## Crystals that contain platinum: Fermi velocity, volume per atom and density

Calculated quantities: Fermi velocity, volume per atom and density. Set: 8 crystals that contain platinum. Method: PBEsol. Program: CP2K.

\begin{tabular}{lrrr}
\hline
crystal & mean Fermi velocity (×10⁵ m/s) & volume per atom (Å³) & density (g/cm³) \\
\hline
PtIr (R-3m) & 4.89 & 14.5 & 22.1 \\
GaPt3 (Cu3Au type) & 3.59 & 14.8 & 18.4 \\
VPt (Pmma) & 3.21 & 13.8 & 14.8 \\
AlFePtRh (Pmmm) & 2.93 & 13.6 & 11.6 \\
PtSe (P4\_2/mmc) & 2.03 & 21.8 & 10.4 \\
PtGe (zinc blende) & 9.38 & 21.9 & 10.2 \\
LiCdPtSn (F-43m) & 10.28 & 17.7 & 10.1 \\
PtTeSe (P3m1) & 5.40 & 22.2 & 10.0 \\
\hline
\end{tabular}

The largest value of volume per atom is found for PtTeSe, the smallest for AlFePtRh. The two values are 22.2 Å³ and 13.6 Å³. Crystals with a higher density mostly have a smaller volume per atom. The tendency does not hold for PtIr compared with AlFePtRh. Although the density of PtIr is higher (22.1 g/cm³ against 11.6 g/cm³), its volume per atom, 14.5 Å³, is larger than the 13.6 Å³ of AlFePtRh. PtIr is denser than AlFePtRh although its volume per atom is larger. The reason is the higher mean atomic mass of PtIr: 193.7 u against 95.2 u. Since density is mean atomic mass divided by volume per atom, the heavier atoms more than offset the larger volume. LiCdPtSn and PtTeSe have nearly the same density (10.1 g/cm³ and 10.0 g/cm³) but clearly different volumes per atom (17.7 Å³ and 22.2 Å³).